Here are 7 crystals of space group Cmc2_1, with their maximum zone-centre phonon frequency without LO shift, minimum direct gap and effective electron mass as calculated with PBE using the unnamed plane-wave code.

```
crystal    max. phonon at Γ, no LO shift (cm⁻¹)  minimum direct gap (eV)  electron mass (mₑ)
Sr2YInTe5                                   196                    0.866                 0.2
Sc3BN4                                     1014                    1.321                 0.7
Cu2SiO3                                    1007                    1.429                 0.7
Ti2N2O                                      848                    2.153                 0.9
Li2GeO3                                     765                    3.717                 0.5
Al3BN4                                      842                    3.890                 0.6
SrMgCl4                                     301                    4.945                 0.4
```

As a rule, maximum zone-centre phonon frequency without LO shift and effective electron mass rise together in this table. Sc3BN4 and Ti2N2O go against this tendency. Sc3BN4 has the higher maximum zone-centre phonon frequency without LO shift (1014 cm⁻¹ against 848 cm⁻¹), yet its effective electron mass is smaller than that of Ti2N2O: 0.7 mₑ compared with 0.9 mₑ. On average, the maximum zone-centre phonon frequency without LO shift comes to 901 cm⁻¹ for the 3 crystals that contain nitrogen, and to 567 cm⁻¹ for the rest. Looking at maximum zone-centre phonon frequency without LO shift alone, Sc3BN4 leads with 1014 cm⁻¹, and Sr2YInTe5 trails with 196 cm⁻¹. Although Ti2N2O and Al3BN4 share nearly the same maximum zone-centre phonon frequency without LO shift (848 cm⁻¹ and 842 cm⁻¹), they differ clearly in effective electron mass, with 0.9 mₑ and 0.6 mₑ.